The table lists 10 crystals that contain magnesium with their maximum zone-centre phonon frequency without LO shift, Young's modulus and Debye temperature. All values were calculated with MACE-MPA-0 in MACE. The calculations cover crystals that may never have been made. Some of them exist only on paper.

| crystal | structure | max. phonon at Γ, no LO shift (cm⁻¹) | Young's modulus (GPa) | elastic Debye temperature (K) |
|---|---|---|---|---|
| Mg2Pb3SeS4 | R3m | 287.92 | 68.4 | 240.6 |
| MgZn2Se3 | P-3m1 | 263.25 | 90.4 | 311.4 |
| YMg | CsCl type | 208.74 | 69.1 | 313.0 |
| Mg7Mn | Fm-3m | 252.65 | 51.2 | 359.6 |
| Mg2Sc6N | Fm-3m | 391.15 | 68.7 | 362.0 |
| MgZnW2O8 | P2 | 849.24 | 156.7 | 431.3 |
| Mg2ZnGeO4 | P4/mmm | 366.84 | 133.6 | 488.2 |
| MgRuO3 | Pnma | 568.89 | 155.4 | 493.3 |
| MgZnGe2O6 | Cm | 782.91 | 143.5 | 502.4 |
| LiMgP | Pnma | 405.63 | 83.4 | 515.9 |

A higher maximum zone-centre phonon frequency without LO shift tends to go with a higher Debye temperature. The rule does not hold for every pair. MgZnW2O8 and LiMgP go against this tendency. MgZnW2O8 has the higher maximum zone-centre phonon frequency without LO shift of the two (849.24 cm⁻¹ against 405.63 cm⁻¹). Yet its Debye temperature is lower (431.3 K against 515.9 K). Among the crystals, 4 contain oxygen. Their mean Debye temperature is 478.8 K, against 350.4 K for the rest.